## Results for point defects in crystals that contain oxygen: maximum atomic spin moment and maximum gap near the Fermi level

This section reports calculated values of the maximum atomic spin moment and maximum gap near the Fermi level for 9 point defects in crystals that contain oxygen. All calculations were carried out in Quantum ESPRESSO at the PBE+D3(BJ) level. All calculations used structures that had previously been relaxed with PBEsol.

```json
[
  {"crystal": "MgZnO2", "crystal structure": "P3m1", "defect": "Cu-doped, cell of 32 atoms", "max. spin moment of an atom (μB)": 0.57, "max. gap near the Fermi level (eV)": 0.8},
  {"crystal": "In2Si2O7", "crystal structure": "C2/m", "defect": "14.3% N", "max. spin moment of an atom (μB)": 0.47, "max. gap near the Fermi level (eV)": 1.2},
  {"crystal": "GeO2", "crystal structure": "P3_121", "defect": "16.7% N", "max. spin moment of an atom (μB)": 0.61, "max. gap near the Fermi level (eV)": 1.3},
  {"crystal": "SiGeSn2O8", "crystal structure": "C2", "defect": "Sb-doped, cell of 24 atoms", "max. spin moment of an atom (μB)": 0.20, "max. gap near the Fermi level (eV)": 1.4},
  {"crystal": "Si2N2O", "crystal structure": "Cmc2_1", "defect": "Sb-doped, cell of 30 atoms", "max. spin moment of an atom (μB)": 0.18, "max. gap near the Fermi level (eV)": 2.3},
  {"crystal": "K3BiO3", "crystal structure": "P2_13", "defect": "Pb-doped, cell of 28 atoms", "max. spin moment of an atom (μB)": 0.21, "max. gap near the Fermi level (eV)": 2.5},
  {"crystal": "LiAlO2", "crystal structure": "R-3m", "defect": "H interstitial, cell of 29 atoms", "max. spin moment of an atom (μB)": 0.45, "max. gap near the Fermi level (eV)": 2.8},
  {"crystal": "CaH2CClO3", "crystal structure": "C2/m", "defect": "Cl vacancy, cell of 31 atoms", "max. spin moment of an atom (μB)": 0.06, "max. gap near the Fermi level (eV)": 3.2},
  {"crystal": "CsPH2O4", "crystal structure": "P2_1/m", "defect": "Cs vacancy, cell of 31 atoms", "max. spin moment of an atom (μB)": 0.07, "max. gap near the Fermi level (eV)": 5.5}
]
```

The crystals the Cs vacancy in CsPH2O4 and Cu-doped MgZnO2 mark the two ends of the range in maximum gap near the Fermi level, with 5.5 eV and 0.8 eV, respectively. Crystals with a larger maximum atomic spin moment tend to have a smaller maximum gap near the Fermi level, although the relation is not strict. A counterexample is provided by the H interstitial in LiAlO2 and Sb-doped SiGeSn2O8. The former has the larger maximum atomic spin moment, 0.45 μB as opposed to 0.20 μB, but the larger maximum gap near the Fermi level, 2.8 eV as opposed to 1.4 eV.